## Computed surface energy and ionisation energy of films with (110) faces

The table below lists surface energy and ionisation energy for 8 films with (110) faces. All values were calculated with r2SCAN in the unnamed code.

```
crystal       crystal structure    film  surface energy (J/m²)  ionisation energy (eV)
Ba4P2O(110)                Cmce  16.2 Å                    0.6                    2.56
BeSnSb2(110)              I-42d  19.2 Å                    0.7                    4.69
MgZn4O5(110)             I4/mmm   4.3 Å                    0.9                    5.10
CuCl(110)           zinc blende   9.4 Å                    0.1                    5.35
Mg2V2O7(110)               C2/m  10.1 Å                    0.7                    7.83
LuVO4(110)             I4_1/amd   5.0 Å                    0.9                    7.93
GeO2(110)                rutile  15.7 Å                    1.2                    8.15
SiGeO4(110)              C222_1  15.0 Å                    1.1                    8.61
```

SiGeO4(110) has the highest ionisation energy in the table, at 8.61 eV. Ba4P2O(110) has the lowest, at 2.56 eV. Sorting by surface energy roughly sorts by ionisation energy too. A higher surface energy mostly means a higher ionisation energy.

BeSnSb2(110) and CuCl(110) do not fit. With 0.7 J/m² against 0.1 J/m², BeSnSb2(110) has the higher surface energy. Its ionisation energy, 4.69 eV, is nonetheless lower than that of CuCl(110), 5.35 eV. MgZn4O5(110) and Mg2V2O7(110) are another exception. MgZn4O5(110) has the higher surface energy (0.9 J/m² against 0.7 J/m²), but its ionisation energy is lower (5.10 eV against 7.83 eV).